Here you'll find 9 crystals that contain antimony. For each, the elastic constant C11 and formation energy were calculated with PET-MAD-S 1.6 in UPET 0.3.1.

| crystal | structure | C11 (GPa) | formation energy (eV/atom) |
|---|---|---|---|
| LiTa2SbN4 | I-4m2 | 449 | -0.5049 |
| Al2Ga3SbAs4 | R3m | 115 | -0.4236 |
| Al3SbAsN | P3m1 | 26 | -0.3177 |
| Ga4InSb3As2 | R3m | 93 | -0.2580 |
| In5Sb4As | R3m | 79 | -0.2533 |
| Al3GaInSb5 | R3m | 86 | -0.2417 |
| Ga2BSb2As | P3m1 | 124 | -0.0325 |
| B4SbAs2P | R3m | 295 | -0.0198 |
| Sn2SbI | P4/mmm | 51 | 0.0056 |

The highest formation energy in the table belongs to Sn2SbI, at 0.0056 eV/atom, and the lowest formation energy belongs to LiTa2SbN4, at -0.5049 eV/atom. In this table, the formation energy and the elastic constant C11 don't seem to be related in any clear way.